Crystals that contain carbon: calculated formation energies

Here we compare 18 crystals that contain carbon in terms of their formation energies. The values were computed with PBE, using Quantum ESPRESSO 7.5. It should be kept in mind that the mean atomic mass follows from the formula alone and is not a computed result.

| crystal | structure | formation energy (eV/atom) | mean atomic mass (u) |
|---|---|---|---|
| Ta2CN | C2/m | -0.806 | 96.98 |
| HfTa4NbC2N4 | P3m1 | -0.869 | 89.60 |
| Ti2Ta2CN | Cmm2 | -0.875 | 80.61 |
| TiTaC | Cmmm | -0.648 | 80.28 |
| TiTa3C4 | C2/m | -0.760 | 79.85 |
| NbWCN | Pmm2 | -0.630 | 75.69 |
| Hf3Mo3CN5 | P3m1 | -0.848 | 75.45 |
| Hf2Mo2CN3 | P3m1 | -0.641 | 75.36 |
| TiWMoC2 | R3m | -0.256 | 70.34 |
| TaBC2 | R3m | 0.521 | 53.95 |
| NbSiC2 | Ima2 | 0.143 | 36.25 |
| Si12Ge3C | R3 | 0.252 | 35.43 |
| Si2SnC3 | P3m1 | 0.372 | 35.15 |
| HfSi4C5 | R3m | -0.145 | 35.09 |
| MgPbB4C4 | P2/m | 0.073 | 32.28 |
| Si14GeC | Pm | 0.098 | 29.86 |
| TiAlC2 | R-3m | -0.123 | 24.72 |
| Si3C | P3m1 | 0.286 | 24.07 |

The formation energy and the mean atomic mass broadly run against each other: where the formation energy is higher, the mean atomic mass is usually lower. The tendency breaks down for TaBC2 and TiAlC2: TaBC2 has the higher formation energy of the two (0.521 eV/atom against -0.123 eV/atom), yet its mean atomic mass (53.95 u) is higher than that of TiAlC2 (24.72 u).

It should be kept in mind that some of these crystals exist only on paper. The calculations do not show whether each of them can actually be made.